Using UPET and PET-OMat-S, I worked out the formation energy, mean nearest-neighbour distance, maximum zone-centre phonon frequency without LO shift and minimum optical phonon frequency of 11 crystals of space group P3m1 that contain carbon. The results are gathered in the table.

```
crystal     formation energy (eV/atom)  mean nearest-neighbour distance (Å)  max. phonon at Γ, no LO shift (cm⁻¹)  min. optical phonon at Γ (cm⁻¹)
Sc2CS                            −0.90                                2.214                                639.79                            102.2
TiGe3C4                           0.27                                1.997                                729.04                             97.7
HfVWC3                           −0.44                                2.171                                660.21                             94.1
Nb2Cr2SiC3                       −0.20                                2.171                                655.78                             63.9
VSi2SnC2                          0.24                                2.050                                796.25                             51.1
VWC2                              0.26                                1.978                                648.31                             37.9
Si5Ge3C4                          0.40                                2.001                                818.95                             23.9
ZrSi2Ge2C                         0.15                                2.216                                687.77                            −27.5
Si3Sn3C2                          0.26                                2.193                                799.33                            −28.5
Ti5TaC4                          −0.69                                2.109                                665.73                            −51.2
TaGaGeC                           0.54                                2.189                                814.57                            −57.2
```

The highest formation energy in the table belongs to TaGaGeC, at 0.54 eV/atom, and the lowest to Sc2CS, at −0.90 eV/atom. I see a general tendency for the formation energy to be higher when the maximum zone-centre phonon frequency without LO shift is higher. It is a tendency, not a law. The tendency does not hold for Ti5TaC4 compared with VWC2. Although the maximum zone-centre phonon frequency without LO shift of Ti5TaC4 is higher (665.73 cm⁻¹ against 648.31 cm⁻¹), its formation energy, −0.69 eV/atom, is lower than the 0.26 eV/atom of VWC2. On average, the formation energy is 0.34 eV/atom for the 4 crystals that contain germanium and −0.21 eV/atom for the rest.

I list imaginary frequencies as negative numbers in the table. Wherever one appears, the structure is not stable as it stands. I should add that calculations of this kind say nothing about whether every one of these crystals can be made. Some exist only on paper.